Each row holds one of 9 lithium interstitials in crystals that contain oxygen. The columns give the maximum shift of a host atom and defect formation energy, calculated with r2SCAN in the unnamed plane-wave code.

```
crystal	crystal structure	defect	max. shift of a host atom (Å)	defect formation energy (eV)
LiLa2FeO6	R-3	Li interstitial, cell of 41 atoms	0.52	-0.11
SnO2	P4_2/mnm	Li interstitial, cell of 25 atoms	0.12	-0.46
In2O3	Pbcn	Li interstitial, cell of 41 atoms	0.41	0.36
Ga2O3	R-3c	Li interstitial, cell of 41 atoms	0.27	1.22
ThHf2O6	P-31m	Li interstitial, cell of 28 atoms	0.19	0.91
LaGaSe2O	Pca2_1	Li interstitial, cell of 41 atoms	0.41	-0.24
SrZrTeO6	P312	Li interstitial, cell of 28 atoms	0.11	-1.23
Ba2LaTaO6	R-3	Li interstitial, cell of 31 atoms	0.53	1.92
ScAl2BiO6	R3	Li interstitial, cell of 41 atoms	1.14	2.33
```

The largest value of the defect formation energy is 2.33 eV, for the Li interstitial in ScAl2BiO6. The smallest is −1.23 eV, for the Li interstitial in SrZrTeO6. In most cases, the crystal with the larger maximum shift of a host atom also has the higher defect formation energy. Some pairs break this pattern. The Li interstitial in LiLa2FeO6 and the Li interstitial in Ga2O3 form an exception. The maximum shift of a host atom of the Li interstitial in LiLa2FeO6 is 0.52 Å, against 0.27 Å for the Li interstitial in Ga2O3. The defect formation energy of the Li interstitial in LiLa2FeO6 is −0.11 eV, which is lower than the 1.22 eV of the Li interstitial in Ga2O3. Likewise, the Li interstitial in LaGaSe2O runs against the tendency when compared with the Li interstitial in ThHf2O6. Its maximum shift of a host atom of 0.41 Å is larger than the 0.19 Å of the Li interstitial in ThHf2O6. Its defect formation energy of −0.24 eV is lower than the 0.91 eV of the Li interstitial in ThHf2O6. The Li interstitial in LiLa2FeO6 and the Li interstitial in Ba2LaTaO6 have nearly the same maximum shift of a host atom, at 0.52 Å and 0.53 Å. Their values of the defect formation energy differ clearly, at −0.11 eV and 1.92 eV. The defects carry no charge. Atoms are exchanged with the pure elements in the energy calculation.